### Computed formation energy and Young's modulus across crystals that contain strontium

For 10 crystals that contain strontium, I calculated formation energy and Young's modulus with PBEsol in GPAW, and the table collects them.

```
crystal	structure	formation energy (eV/atom)	Young's modulus (GPa)
Sr2NbAlO6	Fm-3m	-3.100	280.74
SrPbO2	P4/mmm	-1.911	124.73
BaSrPb4	P2/m	-0.456	42.03
SrSi2	P4_332	-0.411	82.26
BaSrZnTeO6	F-43m	-2.081	174.59
SrCaH4	Pmc2_1	-0.596	73.73
SrMgSi	P4/nmm	-0.427	79.39
Sr3HfTi2O9	P-3m1	-3.275	269.69
K2SrC2O6	R-3m	-2.066	52.60
SrHfO3	cubic perovskite	-3.372	259.02
```

Of all entries, Sr2NbAlO6 shows the highest Young's modulus, 280.74 GPa, and BaSrPb4 the lowest, 42.03 GPa. There is a tendency for Young's modulus and formation energy to move in opposite directions: where the Young's modulus is higher, the formation energy is usually lower. Compare SrSi2 with K2SrC2O6: SrSi2 has the higher Young's modulus, 82.26 GPa against 52.60 GPa, while its formation energy of -0.411 eV/atom is higher than the -2.066 eV/atom of K2SrC2O6. Splitting the table, the 6 crystals that contain oxygen average 193.56 GPa in Young's modulus, and the others 69.35 GPa.